Results for crystals that contain vanadium: elastic constant C12 and volume per atom

For 11 crystals that contain vanadium, we calculated elastic constant C12 and volume per atom with PET-OMat-S as implemented in UPET, and the results are collected below. The mean atomic mass simply comes from the formula and is not an output of the calculations.

| crystal | structure | C12 (GPa) | volume per atom (Å³) | mean atomic mass (u) |
|---|---|---|---|---|
| VCo2Ir2Ge | P-6m2 | 333 | 13.432 | 104 |
| Hf2TiVMo8 | P-4m2 | 147 | 17.341 | 102 |
| V6BiSb | P-6m2 | 116 | 16.059 | 80 |
| Ta5V2SiC6 | R3m | 177 | 11.460 | 79 |
| Ba3Sr3V2N6 | P-6 | 11 | 22.977 | 61 |
| VCo4Ni5 | P4/mmm | 252 | 11.200 | 58 |
| ScVInC | P-6m2 | 69 | 15.760 | 56 |
| TaV2C3 | P-62c | 171 | 10.049 | 53 |
| Nb4V2C3N3 | P3m1 | 193 | 10.534 | 46 |
| TiVSi | P4/nmm | 149 | 14.471 | 42 |
| Sc3V3N8 | P-6 | 120 | 14.749 | 29 |

The highest elastic constant C12 in the table belongs to VCo2Ir2Ge (333 GPa), the lowest to Ba3Sr3V2N6 (11 GPa). As a rule, crystals with a larger volume per atom here have a lower elastic constant C12, though not every pair follows it. The tendency does not hold for VCo2Ir2Ge and TaV2C3. The volume per atom is 13.432 Å³ for VCo2Ir2Ge and 10.049 Å³ for TaV2C3, while the elastic constant C12 is 333 GPa and 171 GPa respectively, so the elastic constant C12 of VCo2Ir2Ge is higher. The same thing happens with Hf2TiVMo8 and ScVInC. Here Hf2TiVMo8 has the larger volume per atom, 17.341 Å³ against 15.760 Å³, yet its elastic constant C12 is higher: 147 GPa for Hf2TiVMo8 and 69 GPa for ScVInC. Not every crystal in this list is known to be makeable, and some exist only on paper. Calculations of this kind cannot settle that.